The table below covers 11 potassium-doped crystals. The change in volume per atom and substitution energy in it were calculated with PET-MAD-S 1.6, using UPET.

| crystal | crystal structure | defect | change in volume (%) | substitution energy (eV) |
|---|---|---|---|---|
| Rb4Au7Sn2 | R-3m | K-doped, cell of 26 atoms | −0.3 | 0.082 |
| Rb2TeBr6 | Fm-3m | K-doped, cell of 36 atoms | −0.4 | 0.217 |
| Cs2LiIrC6N6 | Fm-3m | K-doped, cell of 32 atoms | −0.7 | 0.592 |
| BaSi2 | CdI2 type | K-doped, cell of 27 atoms | −0.1 | 1.089 |
| SrCu4As2 | R-3m | K-doped, cell of 28 atoms | 0.9 | 1.391 |
| SrSi2 | I4_1/amd | K-doped, cell of 30 atoms | 0.3 | 1.601 |
| BaAl4 | I4/mmm | K-doped, cell of 25 atoms | −0.5 | 1.622 |
| BaPd2As2 | I4/mmm | K-doped, cell of 25 atoms | −0.6 | 1.851 |
| LaPd2Sb2 | P4/nmm | K-doped, cell of 30 atoms | 0.5 | 2.000 |
| LaVGe3 | P6_3/mmc | K-doped, cell of 30 atoms | 0.0 | 2.671 |
| BaSrZrGeO6 | F-43m | K-doped, cell of 40 atoms | −0.9 | 3.715 |

The change in volume per atom spans from −0.9 % for K-doped BaSrZrGeO6 up to 0.9 % for K-doped SrCu4As2. For change in volume per atom and substitution energy, there's no clear pattern across the table.

All defects here carry no charge. Their energies assume that atoms are exchanged with the pure elements.